### Data set on crystals of three elements, with mean nearest-neighbour distance and shear modulus

The table lists mean nearest-neighbour distance and shear modulus for 10 crystals of three elements, all calculated with SevenNet-0 in SevenNet.

```
crystal            mean nearest-neighbour distance (Å)  shear modulus (GPa)
Al3InO6 (C2/m)                                    1.84                74.11
Co4RuMo3 (C2)                                     2.40                51.76
Mg6GaSn (P4/mmm)                                  3.08                 7.53
TiCo2Ag (P-6m2)                                   2.57                35.77
In2Se2S (Cm)                                      2.57                10.23
Mg3Se2S (I-4m2)                                   2.54                17.96
Ca3SnSe (Pm-3m)                                   2.93                23.20
HfTiCu3 (P2_1/m)                                  2.61                26.12
NiPt3Si4 (Cmc2_1)                                 2.39                33.44
CoNi2Mo (Pmmm)                                    2.49                64.12
```

The shear modulus ranged from 7.53 GPa for Mg6GaSn to 74.11 GPa for Al3InO6. In most pairs of crystals, the one with the higher shear modulus had the smaller mean nearest-neighbour distance. Ca3SnSe and In2Se2S did not fit the tendency. Ca3SnSe had the higher shear modulus, 23.20 GPa against 10.23 GPa, and still the larger mean nearest-neighbour distance, 2.93 Å against 2.57 Å. Averaged over the 3 crystals that contain selenium, the shear modulus was 17.13 GPa. For the rest it was 41.84 GPa.